Crystals that contain magnesium: Young's modulus, effective electron mass, elastic constant C33 and mean nearest-neighbour distance

For 18 crystals that contain magnesium we calculated the Young's modulus, effective electron mass, elastic constant C33 and mean nearest-neighbour distance with r2SCAN in the unnamed plane-wave code. The values are set out in the following table.

```
crystal               Young's modulus (GPa)  electron mass (mₑ)  C33 (GPa)  mean nearest-neighbour distance (Å)
MgWN2 (P6_3/mmc)                     511.57               0.477      566.4                               2.1298
MgHfO3 (P4/mbm)                      144.57               0.350      495.4                               2.0987
MgZrN2 (P3m1)                        195.20               0.844      353.1                               2.0851
MgZnSi2O6 (R3)                       281.25               0.402      347.3                               1.8108
Mg2GeO4 (P-3m1)                      172.40               0.397      343.4                               1.8484
MgZnGe2O6 (R3)                       229.84               0.302      293.9                               1.8948
MgHfAl2O6 (R3)                       277.36               0.837      291.2                               1.9041
Mg2SiSnO6 (R3)                       258.66               0.401      279.4                               1.8769
BaSr2MgGe2O8 (P-3m1)                 152.96               0.405      269.4                               1.9324
Mg2ZnCdO4 (P4/mmm)                   219.32               0.242      261.1                               2.1979
MgHf2ZnO6 (R3)                       174.66               0.439      239.3                               2.0326
MgSiN2 (I-42d)                       269.65               0.421      212.7                               1.8357
MgTe (NiAs type)                      62.38               0.295      100.7                               2.9748
MgS (wurtzite)                        56.30               0.277       87.5                               2.4499
MgZnCdTe3 (P3m1)                      43.00               0.136       75.8                               2.7341
Mg6TeSe5 (P3m1)                       44.19               0.219       73.1                               2.5922
MgZnHgTe3 (P3m1)                      42.27               0.077       71.9                               2.7275
MgGa2Te4 (I-4)                        42.43               0.431       45.4                               2.6629
```

A higher elastic constant C33 tends to go with a higher Young's modulus, although not in every case. MgHfO3 and MgSiN2 are an exception: the elastic constant C33 of MgHfO3 is higher (495.4 GPa against 212.7 GPa), but its Young's modulus of 144.57 GPa is lower than that of MgSiN2 (269.65 GPa). The highest elastic constant C33 belongs to MgWN2 (566.4 GPa) and the lowest to MgGa2Te4 (45.4 GPa).